The net spin moment per atom and formation energy of crystals that contain iron

For 9 crystals that contain iron, the net spin moment per atom and formation energy come from calculations with PBEsol in GPAW 26.7.0. The table collects them.

```
crystal    structure  net moment per atom (μB)  formation energy (eV/atom)
FeCoNiW         Cmme                      0.51                     −0.0593
FeCo            Pmm2                      2.14                      0.0135
Fe3Co2Ni7      P-4m2                      1.32                     −0.0695
FeCoB2          Amm2                      0.16                     −0.4294
Fe9NiPdPt       Amm2                      2.03                      0.0473
FeSiGe          Fmmm                      0.00                     −0.2596
Fe2CoPt       P4/mmm                      0.00                     −0.0450
TlFeNiTeS     C222_1                      0.41                     −0.2275
TiFeO4         I-4m2                      0.00                     −2.0708
```

At the top of the range in formation energy is Fe9NiPdPt, with 0.0473 eV/atom. At the bottom is TiFeO4, with −2.0708 eV/atom. The net spin moment per atom and the formation energy tend to rise together. A larger net spin moment per atom usually comes with a higher formation energy. Compare TlFeNiTeS with Fe2CoPt. The net spin moment per atom is 0.41 μB for TlFeNiTeS and 0.00 μB for Fe2CoPt. The formation energy is −0.2275 eV/atom for TlFeNiTeS and −0.0450 eV/atom for Fe2CoPt, so it is lower for the crystal with the larger net spin moment per atom.